# Calculated electron affinity and mean nearest-neighbour distance of films with (010) faces

This table holds calculated values of the electron affinity and mean nearest-neighbour distance for 6 films with (010) faces. All calculations used LDA and were run in Quantum ESPRESSO.

| crystal | crystal structure | film | electron affinity (eV) | mean nearest-neighbour distance (Å) |
|---|---|---|---|---|
| Al4InSbAs4(010) | Imm2 | 4.1 Å | 4.0 | 2.4296 |
| ScInN2(010) | Pmmn | 9.0 Å | 2.9 | 2.2117 |
| HfTiO4(010) | Pc | 4.9 Å | 4.6 | 1.8861 |
| TiSiO4(010) | Cmmm | 12.5 Å | 6.9 | 1.7917 |
| Sr3Ca2O5(010) | C2/m | 5.2 Å | 2.1 | 2.3076 |
| ZrHfO4(010) | Pc | 15.0 Å | 3.8 | 2.0486 |

As a rule, the electron affinity tends to be smaller where the mean nearest-neighbour distance is larger. Against the tendency, the electron affinity of Al4InSbAs4(010) is larger than that of ScInN2(010) (4.0 eV against 2.9 eV), even though Al4InSbAs4(010) has the larger mean nearest-neighbour distance (2.4296 Å against 2.2117 Å). The mean nearest-neighbour distance ranges from 1.7917 Å for TiSiO4(010) to 2.4296 Å for Al4InSbAs4(010).